Crystals that contain aluminium: calculated density and volume per atom

In this example we consider 16 crystals that contain aluminium. For each of them the density and volume per atom were calculated at the EAM level using LAMMPS, and the results are collected in the following table.

| crystal | structure | density (g/cm³) | volume per atom (Å³) |
|---|---|---|---|
| AlCoAgPt | F-43m | 11.21 | 14.402 |
| AlWMo2 | P2/m | 10.22 | 16.360 |
| AlAg5 | P-62m | 9.17 | 17.092 |
| Ta3Al4Ni2 | C222 | 8.89 | 15.951 |
| Al2Pt | antifluorite | 8.16 | 16.895 |
| AlCuAg2 | C2/c | 8.05 | 15.787 |
| AlCuAg | R3m | 7.17 | 15.313 |
| Al4Pt | I4/m | 6.50 | 15.479 |
| TiAl3Pt | P3m1 | 5.97 | 18.019 |
| Al3Cu2 | I4/mmm | 5.28 | 13.086 |
| TiAl2Ag | R3m | 5.08 | 17.139 |
| Al8Co3Ni | Pm-3m | 4.20 | 14.874 |
| Al3Cu | I4/mmm | 3.85 | 15.591 |
| TiAl | P-6m2 | 3.62 | 17.174 |
| Al6Cu | C2/m | 3.59 | 14.892 |
| TiAl4 | C2/m | 3.04 | 17.003 |

Knowing the volume per atom of a crystal in this table does not allow a reliable guess at its density. Density can be written as the mean atomic mass divided by the volume per atom. Using u for the mass and Å³ for the volume, the density in g/cm³ is this ratio times 1.6605. A similar volume per atom does not imply a similar density, as AlAg5 (17.092 Å³, 9.17 g/cm³) and TiAl2Ag (17.139 Å³, 5.08 g/cm³) show.